# Calculated volume per atom, formation energy and band gap: crystals of four elements

The following 7 crystals of four elements are listed with their volume per atom, formation energy and band gap, as calculated in the unnamed plane-wave code with r2SCAN. The mean atomic mass is not a calculated result. It follows from the formula.

| crystal | structure | volume per atom (Å³) | formation energy (eV/atom) | band gap (eV) | mean atomic mass (u) |
|---|---|---|---|---|---|
| NaInSnO4 | Pmc2_1 | 12.50 | -1.86 | 2.316 | 45.8 |
| LuAlIn2O6 | R3 | 11.68 | -2.64 | 3.107 | 52.8 |
| Ba2ZnWO6 | Fm-3m | 13.42 | -2.70 | 3.428 | 62.0 |
| NbPb2SbO6 | Pmm2 | 16.61 | -1.64 | 0.000 | 72.5 |
| Pd2Ru3Si3Ge2 | Cmmm | 13.50 | -0.27 | 0.000 | 74.6 |
| Zn5Cd2Te6S | R3m | 29.04 | -0.56 | 0.667 | 96.4 |
| NiPt3Si3Ge | Pm | 14.66 | -0.58 | 0.000 | 100.1 |

The table shows a tendency toward a larger volume per atom in crystals with a higher mean atomic mass. The tendency does not hold for LuAlIn2O6 and NaInSnO4. Although the mean atomic mass of LuAlIn2O6 (52.8 u) is higher than that of NaInSnO4 (45.8 u), its volume per atom (11.68 Å³) is smaller than that of NaInSnO4 (12.50 Å³).